# Computed band gap and effective electron mass of crystals that contain zirconium

The band gap and effective electron mass shown here for 7 crystals that contain zirconium come from PBE calculations run in CP2K 2026.2. Before these calculations, all structures were relaxed with PBEsol.

```
crystal        structure  band gap (eV)  electron mass (mₑ)
ZrHf3Pb4O12         I4mm            2.2                0.30
Zr2HfSi3N8            P1            2.6                1.06
ZrHfTi2Pb4O12       I4mm            1.7                0.82
ZrHfPb2O6           Pmm2            2.2                0.31
Mg3Zr2O7          I4/mmm            0.7                0.33
Zr5SiN8             R-3m            0.7                0.33
ZrSnN2              Ima2            1.4                0.43
```

Across the table, knowing the effective electron mass of a crystal says little about its band gap. With 1.06 mₑ, Zr2HfSi3N8 has the largest effective electron mass listed, while ZrHf3Pb4O12 has the smallest at 0.30 mₑ. The 4 crystals that contain hafnium have a mean effective electron mass of 0.62 mₑ, the others one of 0.36 mₑ.